### Table of ionisation energy, surface energy and band gap for films that contain selenium

The following table contains calculated values: the ionisation energy, surface energy and band gap of 14 films that contain selenium, obtained with PBEsol in the unnamed code.

| crystal | crystal structure | film | ionisation energy (eV) | surface energy (J/m²) | band gap (eV) |
|---|---|---|---|---|---|
| SnPb4Se5(110) | I4/mmm | 6.1 Å | 4.2 | 0.2 | 0.912 |
| Ag2SnSeS2(100) | Cmc2_1 | 6.1 Å | 5.7 | 0.2 | 1.362 |
| Cd5Te3Se2(100) | I-4m2 | 4.5 Å | 5.4 | 0.2 | 1.746 |
| Zn4CdTe4Se(100) | Imm2 | 4.3 Å | 5.4 | 0.3 | 2.281 |
| Pb3Se2S(010) | Immm | 9.1 Å | 4.4 | 0.3 | 0.724 |
| Pb2SeS(110) | P4mm | 9.2 Å | 4.5 | 0.3 | 0.724 |
| Zn4BeTe2Se3(100) | Imm2 | 4.0 Å | 5.3 | 0.3 | 2.089 |
| Ge4Sn2Te3Se3(010) | Cm | 18.8 Å | 4.5 | 0.3 | 0.308 |
| Zn5TeSe2S2(100) | Imm2 | 4.0 Å | 5.2 | 0.3 | 1.835 |
| Zn2CdSe2S(11-20) | P3m1 | 4.0 Å | 5.9 | 0.3 | 2.275 |
| InCuSe2(110) | I-42d | 8.2 Å | 5.0 | 0.4 | 0.657 |
| MgCdSeS(11-20) | P3m1 | 16.7 Å | 6.2 | 0.4 | 1.978 |
| MgZnSe2(11-20) | R3m | 8.2 Å | 6.0 | 0.4 | 2.263 |
| SrAgBiSe3(010) | P2_1/m | 6.3 Å | 4.7 | 0.6 | 0.913 |

MgCdSeS(11-20) shows the highest ionisation energy in the table (6.2 eV), while the lowest belongs to SnPb4Se5(110) (4.2 eV). On the whole, the crystals with the larger band gap are also those with the higher ionisation energy. Compare Zn4CdTe4Se(100) with MgCdSeS(11-20). The band gap is larger for Zn4CdTe4Se(100) (2.281 eV, against 1.978 eV), while the ionisation energy of Zn4CdTe4Se(100) is lower (5.4 eV, against 6.2 eV). Likewise, SnPb4Se5(110) has a larger band gap than InCuSe2(110), 0.912 eV as opposed to 0.657 eV, but its ionisation energy of 4.2 eV is lower than that of InCuSe2(110), which is 5.0 eV. Of the crystals in the table, 3 contain lead. Their mean ionisation energy is 4.4 eV, and that of the others 5.4 eV.